Worked example: effective hole mass, Young's modulus, bulk modulus and density for crystals of space group P31m that contain sulfur

Below are 17 crystals of space group P31m that contain sulfur. Their effective hole mass, Young's modulus, bulk modulus and density were computed at the PBEsol level with VASP.

| crystal | hole mass (mₑ) | Young's modulus (GPa) | bulk modulus (GPa) | density (g/cm³) |
|---|---|---|---|---|
| Cd6Te5S | 0.175 | 38 | 44.0 | 5.732 |
| Zn6Te3Se2S | 0.216 | 67 | 57.6 | 5.436 |
| Zn6Te3SeS2 | 0.219 | 69 | 59.1 | 5.293 |
| Cd6TeSe3S2 | 0.220 | 42 | 53.0 | 5.468 |
| Cd6TeS5 | 0.283 | 45 | 57.3 | 5.085 |
| Zn6Se5S | 0.287 | 75 | 66.8 | 5.185 |
| Mg3Zn2CdSe3S3 | 0.341 | 52 | 59.0 | 3.838 |
| Mg3ZnCd2Se3S3 | 0.345 | 48 | 56.4 | 3.958 |
| Zn3Be3Te2Se3S | 0.377 | 88 | 65.3 | 4.971 |
| Zn6TeS5 | 0.387 | 82 | 72.0 | 4.587 |
| Zn3Be3TeSe3S2 | 0.446 | 96 | 71.8 | 4.653 |
| MgZn3Cd2S6 | 0.462 | 63 | 67.1 | 4.096 |
| Zn3SiGe2C3S3 | 0.506 | 193 | 124.0 | 4.765 |
| Mg2Zn3CdS6 | 0.509 | 63 | 66.9 | 3.589 |
| Zn3Si2GeC3S3 | 0.551 | 202 | 130.2 | 4.456 |
| Al2GaAg3S6 | 0.628 | 87 | 84.3 | 4.909 |
| Mg6SeS5 | 0.639 | 47 | 56.4 | 2.309 |

The density ranges from 2.309 g/cm³ for Mg6SeS5 to 5.732 g/cm³ for Cd6Te5S. So Cd6Te5S has the highest value, and Mg6SeS5 has the lowest. Next we compare the density with the effective hole mass. Crystals with a higher density mostly have a smaller effective hole mass.

An example against the trend is Al2GaAg3S6 compared with Mg3Zn2CdSe3S3. With 4.909 g/cm³ against 3.838 g/cm³, Al2GaAg3S6 has the higher density. Its effective hole mass, however, is larger: 0.628 mₑ against 0.341 mₑ. We find the same kind of exception for Zn3SiGe2C3S3 and Mg3ZnCd2Se3S3. Here Zn3SiGe2C3S3 has the higher density, 4.765 g/cm³ compared with 3.958 g/cm³. Its effective hole mass should then follow the tendency. Instead, the effective hole mass of Zn3SiGe2C3S3 is larger, at 0.506 mₑ compared with 0.345 mₑ for Mg3ZnCd2Se3S3. The mean density depends on the group. It is 3.558 g/cm³ for the 5 crystals that contain magnesium. It is 5.045 g/cm³ for those that do not. For Zn3Be3Te2Se3S and Al2GaAg3S6, the density is almost the same, at 4.971 g/cm³ and 4.909 g/cm³. The effective hole mass is clearly different. It is 0.377 mₑ for Zn3Be3Te2Se3S and 0.628 mₑ for Al2GaAg3S6.